For 9 crystals that contain zirconium, the formation energy and mean nearest-neighbour distance were obtained from PBEsol calculations in GPAW and are collected in the following table.

| crystal | formation energy (eV/atom) | mean nearest-neighbour distance (Å) |
|---|---|---|
| Zr3MoC4 (C2/m) | -0.72 | 2.247 |
| ZrVTeS7 (P1) | -0.68 | 2.301 |
| ZrVN2 (R-3m) | -1.48 | 2.139 |
| ZrHf2N2 (P2/m) | -1.58 | 2.256 |
| ZrTiMo2C4 (C2/m) | -0.50 | 2.143 |
| ZrTi (P-3m1) | 0.05 | 2.905 |
| SrZrTiSnO6 (F-43m) | -2.81 | 2.137 |
| ZrHf2TiO8 (I-42m) | -3.41 | 1.979 |
| ZrVCo6Ge5 (P-6m2) | -0.37 | 2.444 |

The highest formation energy in the table is found for ZrTi (0.05 eV/atom), and the lowest for ZrHf2TiO8 (-3.41 eV/atom). In most cases, the mean nearest-neighbour distance is larger where the formation energy is higher. An exception is found for ZrTiMo2C4 and ZrHf2N2. The formation energy of ZrTiMo2C4 is higher (-0.50 eV/atom against -1.58 eV/atom), yet its mean nearest-neighbour distance is smaller (2.143 Å against 2.256 Å).